This data set lists the longitudinal speed of sound, Poisson's ratio and formation energy of 14 crystals of four elements. All values were calculated with SevenNet-l3i5 in SevenNet.

```
crystal     structure  longitudinal speed of sound (km/s)  Poisson's ratio  formation energy (eV/atom)
Zr2HfCN2         Immm                               6.724           0.2634                       -1.51
LaYHf2O7         Imma                               6.108           0.2747                       -3.58
ZrHf2TiN4       I-4m2                               6.535           0.2929                       -1.75
AlGaIn2O6       P-6m2                               6.726           0.3054                       -1.99
BaSrNb2O6       Fm-3m                               6.685           0.3086                       -2.76
Ca2TiNbO6      P4/mmm                               8.044           0.3164                       -2.87
In3AuAs3P        Amm2                               3.562           0.3252                       -0.10
Lu4Zn2CuIr       R-3m                               3.236           0.3633                       -0.52
Y3GaCu4O8        C2/m                               5.574           0.3672                       -2.06
LuYZrTa          Pmm2                               3.537           0.3745                        0.25
Na6ZnAlSn          Cm                               3.161           0.3801                       -0.05
Mn2Co4HgGe       R-3m                               4.832           0.4071                        0.01
LiLaRu2O6      P4/mmm                               5.917           0.4127                       -1.60
Pd2Pt2SiGe       Pmmm                               4.118           0.4189                       -0.59
```

Of the crystals listed, LaYHf2O7 has the lowest formation energy (-3.58 eV/atom) and LuYZrTa the highest (0.25 eV/atom). There is a broad tendency for a higher formation energy to go with a lower longitudinal speed of sound.

Zr2HfCN2 and Y3GaCu4O8 go against this tendency. The formation energy of Zr2HfCN2 is higher (-1.51 eV/atom compared with -2.06 eV/atom), but its longitudinal speed of sound, at 6.724 km/s, is higher than the 5.574 km/s of Y3GaCu4O8. Taking only the 6 crystals that contain oxygen, the mean formation energy comes to -2.48 eV/atom. The other crystals give a mean of -0.53 eV/atom.